What follows is a table of 10 crystals that contain tin. For each, the formation energy and shear modulus come from calculations with PW91, carried out in SIESTA 5.4.2.

```
crystal      structure  formation energy (eV/atom)  shear modulus (GPa)
CuAg5Sn2          Pmm2                        0.03                   24
GeSn       zinc blende                        0.02                   29
SiSn          wurtzite                        0.17                   36
SiSn              P3m1                        0.13                   37
SiSn       zinc blende                        0.15                   38
Ge2SnC           P-6m2                        0.52                   50
MgSnN2            P3m1                       -0.38                   54
Ba2SnPbO6       P4/mmm                       -2.04                   73
Sr2NbSnO6       P4/mmm                       -2.59                   73
Si2SnC3           P3m1                        0.27                  133
```

The formation energy does not appear to follow the shear modulus in any clear way for this set of crystals. The shear modulus ranges from 24 GPa for CuAg5Sn2 up to 133 GPa for Si2SnC3.